Calculated lattice parameter a and density of crystals of space group P6_3/mmc

For 6 crystals of space group P6_3/mmc, the lattice parameter a and density were calculated with r2SCAN+D3(BJ)-ATM+SOC in the unnamed plane-wave code and are given below.

```
crystal  a (Å)  density (g/cm³)
YCdGe    4.540              6.9
MoSe2    3.307              6.8
V2GaC    2.908              6.5
InSe     4.025              5.4
MoS2     3.173              4.9
YMgGe    4.603              4.8
```

No systematic dependence of the density on the lattice parameter a is apparent.